The following table reports the change in volume per atom and distance to the site's neighbours of 11 point defects in crystals that contain arsenic. All values were computed at the PBEsol level with VASP.

| crystal | crystal structure | defect | change in volume (%) | mean distance to neighbours (Å) |
|---|---|---|---|---|
| In4As3P | P-42m | 16.7% S, +1.6% biaxial strain in the (001) plane | -0.01 | 2.6823 |
| Ga2InAs3 | Pmm2 | 16.7% C | -10.07 | 2.0709 |
| AlGa2Sb2As | P3m1 | Sn-doped, cell of 24 atoms | 2.29 | 2.7580 |
| Al2Ga4SbAs5 | P3m1 | 12.5% Be | -1.59 | 2.2965 |
| ThSc3As4 | Pm-3m | 6.25% Sn | 1.07 | 2.9182 |
| AlGa5As2N4 | P3m1 | Se-doped, cell of 36 atoms | 4.54 | 2.4977 |
| Al3AsPN | P3m1 | 25% Ge | -0.55 | 2.4131 |
| AlGa2As3 | P3m1 | 16.7% Bi | 6.20 | 2.6598 |
| AlGaAsP | Pmm2 | Cd-doped, cell of 32 atoms | 1.07 | 2.5356 |
| AlTlAsP | P3m1 | Cd-doped, cell of 36 atoms | -1.19 | 2.5543 |
| Al3Sb2As | P3m1 | Ge-doped, cell of 36 atoms | -1.40 | 2.4498 |

Among the crystals considered, ThSc3As4 with 6.25% Sn has the largest distance to the site's neighbours (2.9182 Å) and Ga2InAs3 with 16.7% C the smallest (2.0709 Å). Crystals with a larger change in volume per atom tend to have a larger distance to the site's neighbours as well. One departure from the trend involves Se-doped AlGa5As2N4 and In4As3P with 16.7% S: Se-doped AlGa5As2N4 has the larger change in volume per atom of the two (4.54 % versus -0.01 %) but the smaller distance to the site's neighbours (2.4977 Å versus 2.6823 Å).